# Calculated maximum atomic spin moment and distance to the site's neighbours of gallium-doped crystals

We calculated the maximum atomic spin moment and distance to the site's neighbours of 7 gallium-doped crystals using r2SCAN as implemented in the unnamed plane-wave code. The table below collects the values.

| crystal | crystal structure | defect | max. spin moment of an atom (μB) | mean distance to neighbours (Å) |
|---|---|---|---|---|
| Na2NiO2 | Immm | Ga-doped, cell of 35 atoms | 0.5 | 1.8964 |
| HfTiPb2O6 | P4mm | Ga-doped, cell of 30 atoms | 0.2 | 2.5834 |
| SnO2 | Pbcn | Ga-doped, cell of 24 atoms | 0.4 | 2.0029 |
| Zn2SeS | P3m1 | Ga-doped, cell of 36 atoms | 0.2 | 2.5232 |
| Mg2TiGeO6 | R3 | Ga-doped, cell of 40 atoms | 0.1 | 1.9949 |
| MnF2 | P4_2/mnm | Ga-doped, cell of 24 atoms | 4.2 | 2.1374 |
| In2Si2O7 | Fd-3m | Ga-doped, cell of 44 atoms | 0.1 | 1.9603 |

No clear link between the maximum atomic spin moment and the distance to the site's neighbours emerged from these values. At one end of the range was Ga-doped HfTiPb2O6, with a distance to the site's neighbours of 2.5834 Å. At the other was Ga-doped Na2NiO2, with 1.8964 Å.